## Computed mean nearest-neighbour distance, density of states near the Fermi level and work function, films that contain tungsten

The table lists mean nearest-neighbour distance, density of states near the Fermi level and work function for 13 films that contain tungsten, calculated with r2SCAN in VASP 6.6.1.

| crystal | crystal structure | film | mean nearest-neighbour distance (Å) | DOS within 0.2 eV of the Fermi level (states/eV per atom) | work function (eV) |
|---|---|---|---|---|---|
| RuWO4(100) | Cmmm | 10.2 Å | 1.92 | 0.58 | 5.731 |
| Ir3W(0001) | P6_3/mmc | 11.0 Å | 2.64 | 0.64 | 5.435 |
| NbW(010) | Cmmm | 6.8 Å | 2.75 | 0.93 | 4.753 |
| AlRu2W(110) | Heusler | 8.6 Å | 2.55 | 0.60 | 4.725 |
| TaW(010) | Cmme | 4.6 Å | 2.66 | 1.23 | 4.702 |
| TiW3(100) | C2/m | 4.5 Å | 2.59 | 1.36 | 4.698 |
| WSiC2(11-20) | R3m | 9.3 Å | 1.90 | 0.36 | 4.564 |
| NbWMo(010) | Fmm2 | 4.5 Å | 2.61 | 1.05 | 4.537 |
| WMo(001) | Imma | 4.4 Å | 2.58 | 0.81 | 4.531 |
| WMo2C3(010) | Cm | 8.7 Å | 2.13 | 0.39 | 4.404 |
| WMoSi4(110) | P4/mmm | 4.5 Å | 2.52 | 0.58 | 4.395 |
| CoWP(001) | Pnma | 13.4 Å | 2.24 | 0.59 | 4.316 |
| W5Mo(100) | C2/m | 18.9 Å | 2.70 | 0.62 | 4.183 |

The mean nearest-neighbour distance is largest for NbW(010) and smallest for WSiC2(11-20), at 2.75 Å and 1.90 Å. In most cases a larger mean nearest-neighbour distance comes with a higher density of states near the Fermi level. The comparison between W5Mo(100) and TiW3(100) breaks the pattern. The mean nearest-neighbour distance is 2.70 Å for W5Mo(100) and 2.59 Å for TiW3(100), but the density of states near the Fermi level of W5Mo(100), 0.62 states/eV per atom, is lower than the 1.36 states/eV per atom found for TiW3(100). TaW(010) and NbW(010) give one more exception. Although the mean nearest-neighbour distance of NbW(010) is larger (2.75 Å compared with 2.66 Å), the density of states near the Fermi level of NbW(010) is lower: 0.93 states/eV per atom compared with 1.23 states/eV per atom for TaW(010). A similar mean nearest-neighbour distance does not ensure a similar density of states near the Fermi level: Ir3W(0001) and NbWMo(010) have 2.64 Å and 2.61 Å, yet 0.64 states/eV per atom and 1.05 states/eV per atom.